Below are 13 crystals that contain oxygen. Their net spin moment per atom, degree of spin polarisation near the Fermi level and density of states near the Fermi level were calculated with revTPSS. The program was VASP 6.6.1. The structures used here come from an earlier relaxation with r2SCAN.

| crystal | net moment per atom (μB) | degree of spin polarisation (%) | DOS within 0.2 eV of the Fermi level (states/eV per atom) |
|---|---|---|---|
| BaSrCo2O6 (P4/mmm) | 0.54 | 74 | 0.72 |
| FeRuSb2O6 (R3) | 0.40 | 49 | 0.61 |
| FeRuBi2O6 (R3) | 0.40 | 46 | 0.57 |
| NbVO4 (Cmmm) | 0.33 | 93 | 0.52 |
| VO2 (I4_1/amd) | 0.33 | 100 | 0.49 |
| ZnCuSn2O6 (R3) | 0.10 | 100 | 0.45 |
| Sc2FeRuO6 (R3) | 0.40 | 74 | 0.45 |
| LaTiO3 (P3m1) | 0.20 | 100 | 0.43 |
| AlRuBi2O6 (R-3) | 0.10 | 95 | 0.42 |
| BaSrCo2O6 (P-6m2) | 0.20 | 99 | 0.40 |
| MnHO2 (Cmcm) | 1.00 | 100 | 0.33 |
| La2NiO4 (I4/mmm) | 0.24 | 61 | 0.22 |
| NbCrO4 (I-4m2) | 0.50 | 72 | 0.07 |

Compare the density of states near the Fermi level with the degree of spin polarisation near the Fermi level. No clear pattern appears. No crystal in the table has a density of states near the Fermi level above that of BaSrCo2O6 (P4/mmm), which is 0.72 states/eV per atom. No crystal has one below that of NbCrO4, which is 0.07 states/eV per atom.